None of the values in this table are measured. The maximum shift of a host atom and gap between filled and empty levels of these 11 point defects in crystals that contain selenium come from r2SCAN+D3(BJ) calculations carried out in the unnamed plane-wave code.

| crystal | crystal structure | defect | max. shift of a host atom (Å) | gap between filled and empty levels (eV) |
|---|---|---|---|---|
| Ga2TeSe | P6_3mc | Cu interstitial, cell of 73 atoms | 0.128 | 0.00 |
| ScAsSe | I4/mmm | C interstitial, cell of 31 atoms | 0.302 | 0.00 |
| Se | P3_221 | H interstitial, cell of 28 atoms | 0.306 | 0.00 |
| BiSb3Te5Se | R3m | Sb vacancy (site 3 of 3), cell of 29 atoms | 0.347 | 0.00 |
| Bi2TeSe2 | R-3m | Li interstitial, cell of 36 atoms | 0.314 | 0.00 |
| NaLiAl2Se4 | C222_1 | Na vacancy, cell of 31 atoms | 0.405 | 0.00 |
| Ga8Se5S3 | P3m1 | Cu interstitial, cell of 49 atoms | 0.235 | 0.00 |
| Zr2TiSe4S2 | P3m1 | F interstitial, cell of 37 atoms | 0.385 | 0.00 |
| Bi4Te3Se3 | R3m | Se-on-Bi antisite (site 1 of 4), cell of 30 atoms | 0.281 | 0.00 |
| WMoSe2S2 | Pm | S vacancy (site 2 of 4), cell of 23 atoms | 0.075 | 0.54 |
| WMo3Se8 | P-6m2 | Se vacancy (site 1 of 4), cell of 35 atoms | 0.092 | 0.82 |

- As a rule, the crystals with a larger maximum shift of a host atom have a smaller gap between filled and empty levels, though the rule is not strict.
- A counterexample is the Se vacancy in WMo3Se8, which has a larger maximum shift of a host atom than the S vacancy in WMoSe2S2 (0.092 Å against 0.075 Å) and still a gap between filled and empty levels that is larger (0.82 eV against 0.54 eV).
- Of all the crystals listed, the Na vacancy in NaLiAl2Se4 has the largest maximum shift of a host atom (0.405 Å) and the S vacancy in WMoSe2S2 the smallest (0.075 Å).